## Band gaps of crystals of two elements

The band gaps in the following table were computed in Quantum ESPRESSO with revPBE+D3(BJ), for 17 crystals of two elements. The crystal structures were relaxed beforehand with a different method, PBE. The mean atomic mass in the table is not a result of the calculations. It follows directly from the formula.

```
crystal    structure  mean atomic mass (u)  band gap (eV)
Rb3Bi       P6_3/mmc                116.35            0.0
InSb     zinc blende                118.29            0.0
LuBi       rock salt                191.97            0.0
LuH2        fluorite                 59.00            0.0
CdSb4         P2_1/c                119.89            0.0
LaC2          I4/mmm                 54.31            0.0
MgTe2           Pa-3                 93.17            1.1
CdS      zinc blende                 72.23            1.2
BaTe       rock salt                132.47            1.7
Cs2Se           Pnma                114.93            2.0
SiC              R3m                 20.05            2.0
Ga2O3           R-3c                 37.49            2.5
CdF2        fluorite                 50.14            3.0
Si3N4          I-43d                 20.04            4.1
Si3N4           P31c                 20.04            4.7
Lu2O3           R-3c                 79.59            4.8
SiO2           I-42d                 20.03            6.0
```

The mean atomic mass and the band gap mostly move in opposite directions here: when the mean atomic mass is higher, the band gap tends to be smaller. BaTe and LuH2 go against this. The mean atomic mass of BaTe is higher (132.47 u against 59.00 u), but its band gap is larger than that of LuH2 (1.7 eV against 0.0 eV). Although SiC and Si3N4 (P31c) are close in mean atomic mass (20.05 u against 20.04 u), their band gaps are well apart, at 2.0 eV and 4.7 eV.